## Calculated Debye temperature and Young's modulus of crystals that contain carbon

Calculations with GFN1-xTB, carried out in tblite, provided the Debye temperature and Young's modulus of the 20 crystals that contain carbon given in the table.

| crystal | elastic Debye temperature (K) | Young's modulus (GPa) |
|---|---|---|
| Si2Ge5C (P-42m) | 358 | 98.4 |
| Ge4C (I-4m2) | 359 | 113.4 |
| Si9Sn2C (P3) | 437 | 114.1 |
| Si3Ge2SnC2 (Pmm2) | 405 | 118.9 |
| Si3Ge2PbC2 (Cmm2) | 376 | 123.5 |
| Si3Ge2SnC2 (Cmm2) | 419 | 127.4 |
| Si3Ge2SnC2 (Cm) | 452 | 143.8 |
| Si2GeC (P-4m2) | 560 | 168.0 |
| ZrTi5C2N2 (C2) | 559 | 209.4 |
| V3CN2 (C2/m) | 622 | 237.5 |
| SiGe7Sn2C10 (C2) | 589 | 253.7 |
| Si3PbC4 (Cm) | 618 | 264.6 |
| Si3Ge5Sn2C10 (C2) | 635 | 267.8 |
| Si3GeSnC5 (C222_1) | 718 | 288.1 |
| Si3SnC4 (P-43m) | 743 | 289.9 |
| Si4SnC5 (P3m1) | 788 | 303.7 |
| Si9Ge2PbC12 (P3m1) | 768 | 304.8 |
| Ti3CN2 (C2/c) | 736 | 305.0 |
| TiVC2 (Fd-3m) | 759 | 327.7 |
| Ti4C3N (Pm-3m) | 800 | 350.0 |

In general, a higher Young's modulus is accompanied by a higher Debye temperature. Counter to this tendency, the Debye temperature of Si3Ge2PbC2 (376 K) is lower than that of Si9Sn2C (437 K), even though the Young's modulus of Si3Ge2PbC2 is higher (123.5 GPa vs 114.1 GPa). A mean Young's modulus of 298.0 GPa is obtained for the 4 crystals that contain titanium, compared with 201.1 GPa for the rest.